Mean nearest-neighbour distance, Young's modulus and minimum optical phonon frequency of crystals that contain tin

None of the values below were measured. The mean nearest-neighbour distance, Young's modulus and minimum optical phonon frequency of these 14 crystals that contain tin were calculated with PET-OMAD-S in UPET 0.3.1. The column for mean atomic mass is the exception here: it is read off the formula, not computed.

<table>
<tr><th>crystal</th><th>mean nearest-neighbour distance (Å)</th><th>Young's modulus (GPa)</th><th>min. optical phonon at Γ (cm⁻¹)</th><th>mean atomic mass (u)</th></tr>
<tr><td>Si5Ge2SnC4 (P3m1)</td><td>1.981</td><td>164.01</td><td>52.5</td><td>37.70</td></tr>
<tr><td>Si4Ge5Sn2C (Cm)</td><td>2.270</td><td>103.69</td><td>38.0</td><td>60.41</td></tr>
<tr><td>SiGe4SnN8 (R3m)</td><td>1.929</td><td>382.63</td><td>151.9</td><td>39.24</td></tr>
<tr><td>SrSi2Sn2 (P-3m1)</td><td>2.804</td><td>66.67</td><td>79.0</td><td>76.24</td></tr>
<tr><td>InAg6Sn (P4/mmm)</td><td>2.933</td><td>58.94</td><td>66.0</td><td>110.09</td></tr>
<tr><td>In2AgSn2 (I4/mmm)</td><td>3.115</td><td>28.82</td><td>28.6</td><td>114.99</td></tr>
<tr><td>Si2Sn3Pb3 (P3m1)</td><td>2.746</td><td>41.05</td><td>15.8</td><td>129.24</td></tr>
<tr><td>PdSn2 (fluorite)</td><td>2.790</td><td>40.67</td><td>129.7</td><td>114.61</td></tr>
<tr><td>Ag3RhSn4 (P2/m)</td><td>2.715</td><td>55.83</td><td>36.8</td><td>112.67</td></tr>
<tr><td>SnPb3Se2S2 (Pmmm)</td><td>2.967</td><td>62.64</td><td>-68.6</td><td>120.30</td></tr>
<tr><td>Si6SnPb (R3m)</td><td>2.442</td><td>82.48</td><td>56.3</td><td>61.80</td></tr>
<tr><td>Si3Ge2Sn3C4 (Cm)</td><td>2.049</td><td>100.74</td><td>19.8</td><td>52.81</td></tr>
<tr><td>MoSnO4F2 (Pmmm)</td><td>1.901</td><td>178.66</td><td>-185.8</td><td>39.58</td></tr>
<tr><td>SiGe4SnN8 (C2/m)</td><td>1.927</td><td>398.22</td><td>124.9</td><td>39.24</td></tr>
</table>

As a rule, the Young's modulus falls as the mean atomic mass rises in this table. Not every pair fits. With a mean atomic mass of 129.24 u, Si2Sn3Pb3 is ahead of In2AgSn2 at 114.99 u, but its Young's modulus of 41.05 GPa is higher than the 28.82 GPa of In2AgSn2. SiGe4SnN8 (C2/m) tops the list for Young's modulus with 398.22 GPa, while In2AgSn2 comes last with 28.82 GPa. Take MoSnO4F2 and SiGe4SnN8 (C2/m). Their mean atomic masses almost coincide at 39.58 u and 39.24 u, but their Young's moduli, 178.66 GPa and 398.22 GPa, are clearly apart. For Young's modulus, the 5 crystals that contain germanium average 229.86 GPa, against 68.42 GPa for the others. Any negative entry among these phonon frequencies should be read as an imaginary frequency. Its presence tells us that the crystal, arranged this way, is not stable. Calculations of this kind cannot tell whether all of these crystals can actually be made, and some of them exist only on paper.